Formation energy, minimum direct gap and volume per atom for a set of crystals of space group R3m

The table below lists the formation energy, minimum direct gap and volume per atom of 13 crystals of space group R3m, calculated with vdW-DF-cx in SIESTA.

| crystal | formation energy (eV/atom) | minimum direct gap (eV) | volume per atom (Å³) |
|---|---|---|---|
| B4SbAs2P | 0.04 | 1.4 | 14.60 |
| Ge2BiSbTe5 | -0.14 | 0.3 | 31.60 |
| Al5Sb3As2 | -0.24 | 0.4 | 27.23 |
| InTe | -0.30 | 0.2 | 35.83 |
| InTlSe2 | -0.56 | 0.5 | 27.41 |
| Zn3Cd5Se7S | -0.58 | 0.6 | 26.47 |
| Zn2In2S5 | -0.69 | 0.2 | 22.34 |
| ScAlIn2N4 | -0.91 | 1.5 | 11.40 |
| LiAlSe2 | -0.99 | 0.8 | 23.34 |
| CaZnTeSe | -1.02 | 1.8 | 31.48 |
| ScInN2 | -1.06 | 1.4 | 15.11 |
| KNO3 | -1.19 | 2.8 | 15.11 |
| ZrTiPb2O6 | -2.64 | 2.6 | 13.35 |

With 0.04 eV/atom, the formation energy of B4SbAs2P is the highest in this table. The formation energy of ZrTiPb2O6, -2.64 eV/atom, is the lowest. In most cases, the crystals whose minimum direct gap is larger are those whose formation energy is lower. One exception is B4SbAs2P, whose minimum direct gap of 1.4 eV is larger than the 0.2 eV of Zn2In2S5, whilst its formation energy, 0.04 eV/atom, is higher than -0.69 eV/atom.